The table lists density of states near the Fermi level, mean nearest-neighbour distance and density for 9 crystals that contain nickel, calculated with RPBE in Quantum ESPRESSO 7.5. The mean atomic mass column comes from the formula alone.

```
crystal	structure	mean atomic mass (u)	DOS within 0.2 eV of the Fermi level (states/eV per atom)	mean nearest-neighbour distance (Å)	density (g/cm³)
NiSi2	fluorite	38.29	0.304	2.370	4.66
NiSiGe	half-Heusler	53.14	0.353	2.445	5.88
NiB	NiAs type	34.75	0.565	1.935	6.59
Al3Ni2Rh	P-3m1	50.21	0.581	2.548	6.43
Ni2AgSn	Heusler	85.99	0.621	2.711	9.31
HfNi2	cubic Laves	98.63	0.622	2.615	11.48
ScNi2	cubic Laves	54.11	0.810	2.615	6.31
TaNi2Ru	P4/mmm	99.85	0.899	2.640	12.32
ZrNi2	cubic Laves	69.54	1.041	2.631	7.96
```

Where the mean atomic mass is higher, the mean nearest-neighbour distance is mostly larger as well. HfNi2 is an exception: its mean atomic mass is higher than that of ZrNi2 (98.63 u against 69.54 u), yet its mean nearest-neighbour distance is smaller (2.615 Å against 2.631 Å). Of all entries, Ni2AgSn has the largest mean nearest-neighbour distance and NiB the smallest mean nearest-neighbour distance, at 2.711 Å and 1.935 Å.

As is usual for RPBE, volumes are slightly overestimated and densities slightly underestimated.